**Maximum shift of a host atom and density of states near the Fermi level of point defects in crystals that contain nitrogen**

The maximum shift of a host atom and density of states near the Fermi level given below for 13 point defects in crystals that contain nitrogen come from calculations with PBEsol in VASP 6.6.1.

```
crystal,crystal structure,defect,max. shift of a host atom (Å),DOS within 0.4 eV of the Fermi level (states/eV per atom)
TiMoN2,Pmm2,"N vacancy (next to 4 Mo and 2 Ti), cell of 31 atoms",0.03,0.30
La4B2N5,C2/m,"B vacancy, cell of 32 atoms",0.40,0.13
Al2Ga2PN3,P3m1,"P-on-N antisite (site 2 of 3), cell of 32 atoms",0.38,0.07
ZrTiN2,P-6m2,"Ti vacancy, cell of 35 atoms",0.12,0.31
TaNbN,P3m1,"C interstitial, cell of 28 atoms",0.18,0.45
TiN,NiAs type,"C interstitial, cell of 37 atoms",0.69,0.36
TaNbN2,P-6,"Ta vacancy (3-fold site), cell of 35 atoms",0.03,0.22
HfTiN2,P-6m2,"Ti-on-Hf antisite, cell of 36 atoms",0.04,0.30
Zr6C5N,P-3m1,"Zr vacancy (site 1 of 3), cell of 35 atoms",0.15,0.21
Fe3N,P6_322,"C interstitial, cell of 25 atoms",0.08,0.95
TiTaCN,R3m,"Ti vacancy, cell of 27 atoms",0.13,0.27
Hf2CN,R-3m,"C-on-N antisite, cell of 28 atoms",0.01,0.22
Nb2CN,Pmmn,"C interstitial, cell of 33 atoms",0.43,0.39
```

At one end of the range sits the C interstitial in TiN, whose maximum shift of a host atom is 0.69 Å, and at the other end sits the C-on-N antisite in Hf2CN, with 0.01 Å. We see no clear connection between the maximum shift of a host atom and the density of states near the Fermi level among these crystals.